### Calculated densities of states near the Fermi level of crystals of three elements

For 13 crystals of three elements, we calculated the densities of states near the Fermi level with PW91, using FLEUR MaX-R8.1. The results are collected in the table below. The geometries used here come from an earlier relaxation with PBE. The column with the mean atomic mass needs no calculation, since the formula fixes it.

| crystal | structure | mean atomic mass (u) | DOS within 0.2 eV of the Fermi level (states/eV per atom) |
|---|---|---|---|
| BaVO3 | cubic perovskite | 47.3 | 0.37 |
| AlCo2Cu | P3m1 | 52.1 | 0.85 |
| BaMoO3 | cubic perovskite | 56.3 | 0.40 |
| TaSiC2 | P6_3mc | 58.3 | 0.37 |
| TaSiC2 | P-4m2 | 58.3 | 0.53 |
| MnCo2Ge | Heusler | 61.4 | 0.33 |
| TaNb3N4 | R-3m | 64.5 | 0.46 |
| ZrHfSi2 | Pmc2_1 | 81.5 | 0.24 |
| Y6ZnAg | P-6m2 | 88.3 | 1.24 |
| FeNi2Pt | P3m1 | 92.1 | 1.18 |
| La3AlGe | Pm-3m | 103.3 | 1.09 |
| Zn2AgAu | Heusler | 108.9 | 0.24 |
| YHfRu2 | P4/mmm | 117.4 | 0.41 |

Sorting by the density of states near the Fermi level does not put the mean atomic mass in any recognisable order here.